### Films that contain titanium compared by band gap and ionisation energy

We calculated the band gap and ionisation energy of 9 films that contain titanium with r2SCAN, running the calculations in VASP. The table gathers the results. The structures used here were relaxed beforehand with PBEsol, another method.

```
crystal            crystal structure                    film  band gap (eV)  ionisation energy (eV)
TiSiO4(001)                     P2_1                   4.8 Å          1.244                   6.476
Ti3Sn3Se2S10(110)                  –  8 Å, Se at the surface          0.800                   6.285
ZrTiO4(100)                   Pmn2_1                   7.8 Å          4.333                   7.675
TiO2(100)                     rutile                   9.2 Å          2.816                   8.086
TiZnO3(0001)                     R-3                   4.6 Å          3.222                   6.250
CaTiO3(001)                     Pnma                   5.3 Å          3.485                   6.323
TiMoN2O2(001)                   C2/m                  12.6 Å          1.606                   6.610
Ti3O5(001)                      Cmcm                   5.0 Å          1.197                   4.881
KLaTiO4(100)                  P4/nmm                   9.5 Å          2.920                   4.678
```

It is worth checking whether band gap and ionisation energy are related. In this table they show no clear connection. For band gap, the table runs from 0.800 eV for Ti3Sn3Se2S10(110) up to 4.333 eV for ZrTiO4(100).